Calculations with the unnamed code at the PBE level furnish the volumes per atom of the 16 crystals that contain niobium collected in the following table. The column giving the mean atomic mass is derived from the formula, not from the calculations.

| crystal | volume per atom (Å³) | mean atomic mass (u) |
|---|---|---|
| Nb3MoTe8 (P-3m1) | 28.71 | 116.29 |
| Nb3W (ReO3 type) | 29.73 | 115.64 |
| Rb2NbSb2 (I4/mmm) | 36.12 | 101.47 |
| Nb2SnSe (P6/mmm) | 26.91 | 95.87 |
| Nb2WSe5 (Cmcm) | 25.93 | 95.56 |
| Nb2WSe5 (P3m1) | 22.72 | 95.56 |
| YNb2 (I4/mmm) | 22.37 | 91.57 |
| NbAs (WC type) | 17.77 | 83.91 |
| NbAs (P6/mmm) | 19.30 | 83.91 |
| Nb8H (I-4m2) | 16.86 | 82.70 |
| CaNb2 (P4_2/nmc) | 26.07 | 75.30 |
| NbP (WC type) | 16.05 | 61.94 |
| Nb3C2 (Pm-3m) | 14.57 | 60.55 |
| ZrNb2N3 (R-3m) | 11.16 | 53.18 |
| Nb3C5 (I4/mmm) | 10.45 | 42.35 |
| Ti2NbC3 (I4/mmm) | 12.86 | 37.45 |

The volume per atom is largest for Rb2NbSb2, with 36.12 Å³, and smallest for Nb3C5, with 10.45 Å³. On the whole, crystals with a larger volume per atom also have a higher mean atomic mass, though the tendency is not without exceptions. Compare CaNb2 with YNb2: the volume per atom is larger for CaNb2 (26.07 Å³, against 22.37 Å³), whereas the mean atomic mass is lower (75.30 u, against 91.57 u).